## Change in volume per atom and distance to the site's neighbours of point defects in crystals that contain sulfur

The following table contains calculated values of the change in volume per atom and distance to the site's neighbours for 12 point defects in crystals that contain sulfur. The calculations were carried out in UPET with PET-OMat-S.

\begin{tabular}{lrrrr}
\hline
crystal & crystal structure & defect & change in volume (\%) & mean distance to neighbours (Å) \\
\hline
Zn2SeS & P3m1 & 11.1\% P & -0.56 & 2.30 \\
Cu3SbS4 & I-42m & Pt-doped, cell of 32 atoms & 1.11 & 2.34 \\
CrCuS2 & R3m & Mn-doped, cell of 28 atoms & 0.42 & 2.50 \\
Cd5HgSeS5 & P31m & 20\% As & 2.35 & 2.63 \\
TlS & I4/mcm & Pb-doped, cell of 32 atoms & -2.27 & 3.34 \\
CaMgS2 & R-3m & Ga-doped, cell of 28 atoms & 0.75 & 2.70 \\
Pb2SeS & P4/mmm & 25\% Br, +0.75\% biaxial strain in the (001) plane & 1.38 & 3.18 \\
Li4SeS & R-3m & 14.3\% As & 1.64 & 2.57 \\
Cd3SeS2 & P3m1 & 8.33\% Ga & -1.09 & 2.42 \\
CuInS2 & I-42d & Sn-doped, cell of 32 atoms & 0.80 & 2.61 \\
ZnCd3Se2S2 & Pmm2 & 12.5\% As & 1.08 & 2.58 \\
GaInS3 & Cm & 16.7\% Ti & 0.67 & 2.31 \\
\hline
\end{tabular}

The values of the change in volume per atom and of the distance to the site's neighbours show no evident relation to each other in this table. Cd5HgSeS5 with 20% As is found to have the largest change in volume per atom in the table (2.35 %), while Pb-doped TlS has the smallest (-2.27 %).